The table lists mean nearest-neighbour distance, Young's modulus and elastic constant C11 for 16 crystals of space group R3, all calculated with MACE-MPA-0+D3(BJ) in MACE.

| crystal | mean nearest-neighbour distance (Å) | Young's modulus (GPa) | C11 (GPa) |
|---|---|---|---|
| La2TiBiO6 | 2.11 | 76.79 | 173.22 |
| Si3Ge3N8 | 1.77 | 303.26 | 410.13 |
| ScAl3O6 | 1.89 | 295.94 | 406.24 |
| LaLuSc2O6 | 2.11 | 185.50 | 286.94 |
| MgTiCdSnO6 | 2.01 | 168.95 | 284.73 |
| Al3GaS6 | 2.37 | 113.53 | 171.54 |
| ScAl2GaO6 | 1.90 | 266.88 | 384.82 |
| Ga5BN6 | 1.79 | 257.16 | 349.65 |
| ZnCdSn2O6 | 2.08 | 117.57 | 264.01 |
| ScGaIn2O6 | 2.05 | 183.98 | 285.06 |
| Zn4SiGeSn2O12 | 1.91 | 241.69 | 359.81 |
| AlFeBi2O6 | 2.02 | 142.07 | 231.19 |
| ScIn3O6 | 2.11 | 174.91 | 274.29 |
| TiZn2GeO6 | 1.91 | 140.61 | 310.65 |
| Cr2SiGeTe6 | 2.56 | 44.22 | 92.59 |
| Zn2SiSnO6 | 1.89 | 104.46 | 314.72 |

Cr2SiGeTe6 has the largest mean nearest-neighbour distance of the set, 2.56 Å, while the smallest mean nearest-neighbour distance is that of Si3Ge3N8, 1.77 Å. Sorting by mean nearest-neighbour distance roughly reverses the order by elastic constant C11, with a larger mean nearest-neighbour distance usually meaning a lower elastic constant C11. Compared with AlFeBi2O6, LaLuSc2O6 has a larger mean nearest-neighbour distance, 2.11 Å against 2.02 Å, and nevertheless a higher elastic constant C11, 286.94 GPa against 231.19 GPa.